The table lists minimum optical phonon frequency, Poisson's ratio and mean nearest-neighbour distance for 11 crystals of space group Pm, calculated with SevenNet-l3i5 in SevenNet.

```
crystal,min. optical phonon at Γ (cm⁻¹),Poisson's ratio,mean nearest-neighbour distance (Å)
MgZn2CdO4,72.67,0.37,2.023
CoNi2IrSi4,110.46,0.39,2.309
Si2Ge3SnN8,76.73,0.29,1.810
Cu9Ag3Sn4,38.82,0.42,2.668
TiNi2IrSi4,96.05,0.35,2.419
Ti4W3MoSi8,80.62,0.34,2.491
Zn2Pb2Se3S,31.51,0.36,2.550
Co3Ni5Si8,95.77,0.38,2.289
Ni3IrSi3Ge,111.12,0.37,2.335
CoNi2RuB4,116.28,0.38,1.966
NiPd2IrSi4,56.57,0.38,2.391
```

Across these crystals, the Poisson's ratio gives no clear indication of the mean nearest-neighbour distance. Of the crystals listed, Cu9Ag3Sn4 has the highest Poisson's ratio (0.42) and Si2Ge3SnN8 the lowest Poisson's ratio (0.29).